**Zinc vacancies: defect formation energy, maximum shift of a host atom and outward shift of the neighbours**

Below are the defect formation energy, maximum shift of a host atom and outward shift of the neighbours of 8 zinc vacancies, as calculated using PBE in VASP.

```
crystal,crystal structure,defect,defect formation energy (eV),max. shift of a host atom (Å),mean outward shift of neighbours (Å)
ZrZn2,cubic Laves,"Zn vacancy, cell of 23 atoms",1.775,0.08,-0.072
MgZn3HgS5,R3m,"Zn vacancy (site 3 of 3), cell of 29 atoms",3.798,0.12,0.031
ZnSe,I-4m2,"Zn vacancy, −1% biaxial strain in the (001) plane, cell of 31 atoms",1.786,0.13,-0.126
MgZnO2,R-3m,"Zn vacancy, −1.6% biaxial strain in the (0001) plane, cell of 27 atoms",4.589,0.13,0.126
Zn3Se2S,P6_3mc,"Zn vacancy (next to 3 S and 1 Se), cell of 35 atoms",3.598,0.17,0.014
CdZnS2,P3m1,"Zn vacancy, cell of 35 atoms",3.954,0.22,0.061
ZnCdO2,P3m1,"Zn vacancy (site 2 of 2), cell of 31 atoms",5.032,0.24,0.230
Na2ZnS2,Ibam,"Zn vacancy, cell of 29 atoms",3.556,0.76,0.182
```

Crystals whose defect formation energy is higher mostly show a larger outward shift of the neighbours as well. Compare the Zn vacancy in MgZn3HgS5 with the Zn vacancy in Na2ZnS2: defect formation energy 3.798 eV against 3.556 eV, outward shift of the neighbours 0.031 Å against 0.182 Å. Here the higher defect formation energy comes with a smaller outward shift of the neighbours, contrary to the tendency. The outward shift of the neighbours ranges from −0.126 Å for the Zn vacancy in ZnSe to 0.230 Å for the Zn vacancy in ZnCdO2. Although the defect formation energy of the Zn vacancy in Zn3Se2S (3.598 eV) is close to that of the Zn vacancy in Na2ZnS2 (3.556 eV), their outward shifts of the neighbours differ markedly: 0.014 Å against 0.182 Å.